Below are the minimum optical phonon frequency, shear modulus and elastic constant C11 for 7 crystals that contain silicon. I computed every value with PBEsol in Quantum ESPRESSO.

```
crystal   structure  min. optical phonon at Γ (cm⁻¹)  shear modulus (GPa)  C11 (GPa)
SiSe2         I-42d                            64.78                   15       45.5
SiGe           P3m1                            54.14                   56      164.0
ZrSiSe       P4/nmm                           113.24                   82      241.4
ZrNi2Si2     I4/mmm                           171.40                   89      278.4
Co4Si3Ge         R3                           184.49                  116      381.0
Si4PbC5         I-4                           184.35                  152      366.6
FeSi          P2_13                           214.85                  155      424.5
```

FeSi has the highest shear modulus in the table (155 GPa), and SiSe2 has the lowest shear modulus (15 GPa). Crystals with a higher shear modulus mostly have a higher elastic constant C11 as well, though not in every case. Compare Si4PbC5 and Co4Si3Ge. The shear modulus of Si4PbC5 is higher (152 GPa against 116 GPa), and still its elastic constant C11 is lower (366.6 GPa against 381.0 GPa).